For 12 crystals of space group Pm-3m the calculated density and volume per atom are given below. The calculations used r2SCAN and were run in VASP. The mean atomic mass column comes from the formulas, not from the calculations.

| crystal | mean atomic mass (u) | density (g/cm³) | volume per atom (Å³) |
|---|---|---|---|
| Li | 6.94 | 0.6 | 20.3 |
| Al | 26.98 | 2.3 | 19.6 |
| C | 12.01 | 3.5 | 5.6 |
| LaB6 | 29.11 | 4.7 | 10.2 |
| Zn | 65.38 | 6.0 | 18.0 |
| Sc3ReBi | 106.01 | 6.2 | 28.6 |
| In | 114.82 | 6.8 | 28.2 |
| Gd | 157.25 | 7.6 | 34.5 |
| Yb | 173.05 | 8.2 | 35.0 |
| Ru | 101.07 | 10.8 | 15.5 |
| Hf | 178.49 | 12.3 | 24.2 |
| W3N4 | 86.79 | 13.6 | 10.6 |

In most pairs of crystals, the one with the larger volume per atom also has the higher mean atomic mass. Li and W3N4 go against this tendency. Li has the larger volume per atom (20.3 Å³ against 10.6 Å³), yet its mean atomic mass is lower (6.94 u against 86.79 u).